### Density, volume per atom, effective electron mass and minimum direct gap across crystals of two elements

What follows are the calculated density, volume per atom, effective electron mass and minimum direct gap of 14 crystals of two elements. The method was PBE+D4, and the program was VASP.

```
crystal     structure  density (g/cm³)  volume per atom (Å³)  electron mass (mₑ)  minimum direct gap (eV)
HgTe           P3_221             9.01                30.259               0.634                     0.59
HgSe           P3_221             8.95                25.921               1.022                     0.66
HgS            P3_221             8.10                23.837               0.694                     1.25
ZnTe      zinc blende             5.68                28.224               0.088                     1.28
BeTe      zinc blende             5.18                21.907               0.354                     3.59
InP       zinc blende             4.74                25.554               0.050                     0.63
AlAs      zinc blende             3.72                22.762               0.315                     2.03
MgO         rock salt             3.57                 9.380               0.346                     4.69
AlN          wurtzite             3.28                10.382               0.305                     4.26
BP        zinc blende             3.04                11.405               0.311                     3.44
Rb2S     antifluorite             2.87                39.123               0.343                     2.38
CaS         rock salt             2.64                22.688               0.417                     3.13
AlP       zinc blende             2.38                20.237               0.322                     3.35
MgH2           rutile             1.47                 9.903               0.489                     4.64
```

HgSe has the largest effective electron mass in the table. The smallest belongs to InP. Knowing the density of a crystal here says little about its effective electron mass.

In HgS 0.694 mₑ, HgSe 1.022 mₑ, HgTe 0.634 mₑ, a single element moves down its group. The effective electron mass follows no steady trend along the way. The mean effective electron mass comes to 0.783 mₑ for the 3 crystals that contain mercury. It comes to 0.304 mₑ for all the others.